## Calculated surface energy and mean nearest-neighbour distance for films that contain sulfur

The table below lists the surface energy and mean nearest-neighbour distance of 12 films that contain sulfur, calculated with PET-MAD-S 1.6 in UPET.

```
crystal          crystal structure    film  surface energy (J/m²)  mean nearest-neighbour distance (Å)
NaBiSeS(11-20)                 R3m   4.1 Å                   0.29                               2.6079
In2CS(11-20)                  P3m1   3.8 Å                   0.68                               2.1910
SnS2(001)                    Fd-3m   5.3 Å                   0.39                               2.4737
ZnCdHgS3(11-20)               P3m1   4.1 Å                   0.29                               2.3598
SnPbTeS(010)                    Cm   8.8 Å                   0.19                               2.7485
ZnAlInS4(11-20)                R3m   7.9 Å                   0.43                               2.3118
TiAg4S4(100)                 I-42m   8.8 Å                   0.56                               2.3689
CuAsS(001)                    Pnma   8.1 Å                   1.11                               2.2036
Zn5SeS4(100)                  Imm2   5.7 Å                   0.55                               2.2866
BeAg2SnS4(100)                 I-4   8.4 Å                   0.82                               2.2127
OsS2(100)                     Pnnm  13.5 Å                   2.07                               2.2651
Pb2SeS(11-20)                 R-3m   6.5 Å                   0.61                               2.7987
```

Looking at the surface energy, SnPbTeS(010) is at the low end of the table with 0.19 J/m² and OsS2(100) at the high end with 2.07 J/m². As a rule, the surface energy goes down as the mean nearest-neighbour distance goes up, though not in every case.

Pb2SeS(11-20) and ZnCdHgS3(11-20) go against this: Pb2SeS(11-20) has a mean nearest-neighbour distance of 2.7987 Å and ZnCdHgS3(11-20) one of 2.3598 Å, but the surface energy is 0.61 J/m² for Pb2SeS(11-20) and 0.29 J/m² for ZnCdHgS3(11-20), so that of Pb2SeS(11-20) is higher. The same break in the trend shows up for OsS2(100) and In2CS(11-20). Although OsS2(100) has the larger mean nearest-neighbour distance of the two (2.2651 Å versus 2.1910 Å), its surface energy (2.07 J/m²) is higher than that of In2CS(11-20) (0.68 J/m²). With a mean nearest-neighbour distance of 2.2866 Å, Zn5SeS4(100) is very close to OsS2(100) at 2.2651 Å. In surface energy, however, the two are well apart, at 0.55 J/m² and 2.07 J/m².